For this numerical experiment the Debye temperature, mean nearest-neighbour distance and elastic constant C11 of 12 crystals of four elements were calculated with SevenNet-l3i5, using SevenNet 0.13.0, and the results are collected in the following table.

```
crystal      structure  elastic Debye temperature (K)  mean nearest-neighbour distance (Å)  C11 (GPa)
LaTiAgO4          I4mm                            338                                 2.07        218
LiSiBS4            I-4                            417                                 2.05         70
Sr2HfPbO6        Fm-3m                            407                                 2.25        239
Ta3V3C2N            P3                            399                                 2.06        370
Mg4SiGeO8         P3m1                            616                                 1.82        164
CdSnSeS            R3m                            204                                 2.85         80
Ba2SrZr3O9      P4/mmm                            521                                 2.29        297
Ti6VSiC4         P-6m2                            598                                 2.22        332
SnPbTeO2          I4mm                            174                                 2.43         95
Hf3Co3Si2Ge        P-6                            324                                 2.51        237
Gd2TiAlO6       P4/mmm                            510                                 2.04        316
MgZn3Se2S2         R3m                            271                                 2.41         95
```

The calculated Debye temperature reaches its largest value for Mg4SiGeO8, namely 616 K, and its smallest for SnPbTeO2, namely 174 K. Crystals with a larger mean nearest-neighbour distance tend to have a lower Debye temperature, although the trend is not strict. One pair that departs from this trend is Ba2SrZr3O9 and Ta3V3C2N. Although the mean nearest-neighbour distance of Ba2SrZr3O9 is larger (2.29 Å compared with 2.06 Å), its Debye temperature of 521 K is higher than the 399 K found for Ta3V3C2N. Although the mean nearest-neighbour distance is almost identical for Sr2HfPbO6 (2.25 Å) and Ti6VSiC4 (2.22 Å), their Debye temperature differs markedly, at 407 K against 598 K. Averaged over the 4 crystals that contain silicon, the Debye temperature comes to 489 K, compared with 353 K for the others.